For 17 point defects in crystals that contain boron, the defect formation energy and maximum shift of a host atom were calculated with MACE at the MACE-MPA-0 level. The results are given in the table.

| crystal | crystal structure | defect | defect formation energy (eV) | max. shift of a host atom (Å) |
|---|---|---|---|---|
| TaB2 | P6/mmm | B vacancy, +0.75% biaxial strain in the (0001) plane, cell of 23 atoms | 0.3 | 0.05 |
| Mg3FeB8 | Cmmm | Mg vacancy (site 2 of 2), cell of 23 atoms | 2.0 | 0.08 |
| BP | wurtzite | B-on-P antisite, cell of 36 atoms | 3.1 | 0.11 |
| Mn2Co21B6 | Fm-3m | Mn interstitial, cell of 30 atoms | 0.7 | 0.12 |
| LaRh3B2 | P6/mmm | B vacancy, cell of 35 atoms | 1.0 | 0.12 |
| B2PN | P3m1 | P-on-B antisite (4-fold site), cell of 36 atoms | 2.5 | 0.15 |
| Fe2B | I4/mcm | B-on-Fe antisite, cell of 24 atoms | 2.5 | 0.18 |
| MgB2 | P6/mmm | O interstitial, cell of 25 atoms | −2.4 | 0.23 |
| LaB6 | Pm-3m | O interstitial, cell of 29 atoms | −0.5 | 0.31 |
| LiBC | P6_3/mmc | O interstitial, cell of 55 atoms | −0.8 | 0.35 |
| Nb5Ge3B | P6_3/mcm | Nb vacancy (17-fold site), cell of 35 atoms | 2.7 | 0.35 |
| GaB5As6 | Cm | As vacancy (site 4 of 6), cell of 35 atoms | 3.0 | 0.50 |
| Ga4BSb2As3 | R3m | H interstitial, cell of 41 atoms | 0.1 | 0.56 |
| GaBSb2 | R3m | Sb vacancy (next to 1 B and 3 Ga), cell of 27 atoms | 0.5 | 0.71 |
| Ta2BP | R-3m | C interstitial, cell of 29 atoms | 2.4 | 0.77 |
| Al2GaBP3N | Amm2 | B interstitial, cell of 33 atoms | 0.9 | 0.79 |
| Al5BP6 | Cm | Al interstitial, cell of 37 atoms | 0.4 | 2.06 |

The highest defect formation energy in the table is found for the B-on-P antisite in BP (3.1 eV), and the lowest for the O interstitial in MgB2 (−2.4 eV). The maximum shift of a host atom and the defect formation energy appear to be unrelated within this set.

Neutral defects are considered, with energies referred to exchange of atoms with the pure elements.